Let us work through a set of 10 films that contain silicon. Their mean nearest-neighbour distance, ionisation energy, surface energy and minimum direct gap were calculated with GPAW at the PBEsol level and are listed below.

| crystal | crystal structure | film | mean nearest-neighbour distance (Å) | ionisation energy (eV) | surface energy (J/m²) | minimum direct gap (eV) |
|---|---|---|---|---|---|---|
| SiO2(001) | P4_12_12 | 8.7 Å | 1.602 | 8.1 | 2.0 | 3.6 |
| SiGeO4(001) | P-42_1m | 5.6 Å | 1.702 | 8.1 | 1.3 | 3.1 |
| NbSi2BiO8(100) | I-4m2 | 10.2 Å | 1.733 | 6.5 | 0.5 | 1.7 |
| ZnSiN2(11-20) | R3m | 6.1 Å | 1.753 | 5.7 | 1.3 | 1.5 |
| SiSnC2(11-20) | R3m | 10.0 Å | 1.918 | 5.1 | 2.0 | 0.7 |
| ZrSiC2(11-20) | R3m | 6.6 Å | 1.924 | 3.7 | 1.5 | 0.9 |
| Si3GeC2(100) | C2 | 14.9 Å | 1.966 | 5.2 | 1.5 | 0.2 |
| Si2GeC(100) | Pmn2_1 | 6.6 Å | 1.980 | 5.0 | 0.9 | 0.7 |
| ZnSiP2(11-20) | R3m | 7.6 Å | 2.226 | 5.3 | 0.7 | 0.8 |
| Si2Ge5C(11-20) | P3m1 | 9.4 Å | 2.232 | 4.7 | 0.4 | 0.4 |

Of all the crystals listed, SiO2(001) has the largest minimum direct gap, 3.6 eV, while Si3GeC2(100) has the smallest, 0.2 eV. Here the two properties run against each other: where the minimum direct gap is larger, the mean nearest-neighbour distance is usually smaller. A departure from this is found for ZnSiP2(11-20) and Si3GeC2(100). Although the minimum direct gap of ZnSiP2(11-20) is larger (0.8 eV versus 0.2 eV), its mean nearest-neighbour distance is larger (2.226 Å versus 1.966 Å). The mean minimum direct gap is 2.8 eV for the 3 crystals that contain oxygen and 0.7 eV for those that do not.